**Calculated band gap and electron affinity for single layers**

Here we look at 17 single layers. The table shows their band gap and electron affinity. We calculated these values with rev-vdW-DF2, using Quantum ESPRESSO 7.5.

| crystal | band gap (eV) | electron affinity (eV) |
|---|---|---|
| CoIrCl6 | 1.10 | 5.4 |
| Sc2Te2Se | 0.27 | 5.1 |
| Sc2Ge2Se5 | 0.98 | 5.1 |
| Ge2Bi2Se5 | 0.72 | 5.0 |
| BiSbTeSe2 | 0.90 | 5.0 |
| ScSiTe3 | 0.57 | 4.9 |
| MgIn2Se4 | 0.69 | 4.8 |
| InBr3 | 2.80 | 4.6 |
| Bi2Te3 | 1.00 | 4.6 |
| AlPN2 | 1.72 | 4.4 |
| Ge2Bi3SbTe8 | 0.96 | 4.4 |
| CdSnP2S6 | 1.93 | 4.0 |
| Mg2Al2Se5 | 1.39 | 3.8 |
| InI | 2.30 | 2.7 |
| InBr | 2.55 | 2.7 |
| SiC | 2.51 | 2.6 |
| PbSeO3 | 3.60 | 2.6 |

Now compare the band gap with the electron affinity. Crystals with a larger band gap mostly have a smaller electron affinity. This is a tendency, not a strict rule. Take CoIrCl6 and MgIn2Se4 as a counterexample. Their band gap values are 1.10 eV and 0.69 eV. Their electron affinity values are 5.4 eV and 4.8 eV. So CoIrCl6 has the larger band gap, but its electron affinity is larger. Which crystal has the largest band gap? The answer is PbSeO3, with 3.60 eV. The smallest band gap is found for Sc2Te2Se, with 0.27 eV. Let us compare averages. The 3 crystals that contain scandium have a mean band gap of 0.61 eV. The rest have a mean band gap of 1.73 eV.